Unnamed-code calculations with PBE gave the maximum zone-centre phonon frequency without LO shift and shear modulus of the 11 crystals that contain yttrium in the table. The mean atomic mass is given by the formula rather than calculated.

| crystal | structure | max. phonon at Γ, no LO shift (cm⁻¹) | mean atomic mass (u) | shear modulus (GPa) |
|---|---|---|---|---|
| YTe | rock salt | 165.0 | 108.3 | 22 |
| YCd4AsO4 | P4/mmm | 444.2 | 67.7 | 32 |
| Y4As3F3 | P2/m | 510.0 | 63.7 | 22 |
| YScTa2O8 | C2 | 788.6 | 52.0 | 61 |
| YAlIn2N4 | Cm | 640.0 | 50.2 | 49 |
| YScInN3 | Imm2 | 516.2 | 48.5 | 95 |
| YFeO3 | cubic perovskite | 698.9 | 38.5 | 71 |
| YHF | half-Heusler | 922.1 | 36.3 | 36 |
| YSc4N5 | C2/m | 600.8 | 33.9 | 142 |
| Y2Si2O7 | C2/m | 1040.2 | 31.5 | 60 |
| YScAl2O6 | P-3m1 | 791.6 | 28.4 | 91 |

Crystals with a higher mean atomic mass tend to have a lower maximum zone-centre phonon frequency without LO shift. An exception: YScTa2O8 has a higher mean atomic mass than YSc4N5 (52.0 u against 33.9 u), yet its maximum zone-centre phonon frequency without LO shift is higher (788.6 cm⁻¹ against 600.8 cm⁻¹). The maximum zone-centre phonon frequency without LO shift is highest for Y2Si2O7 (1040.2 cm⁻¹) and lowest for YTe (165.0 cm⁻¹).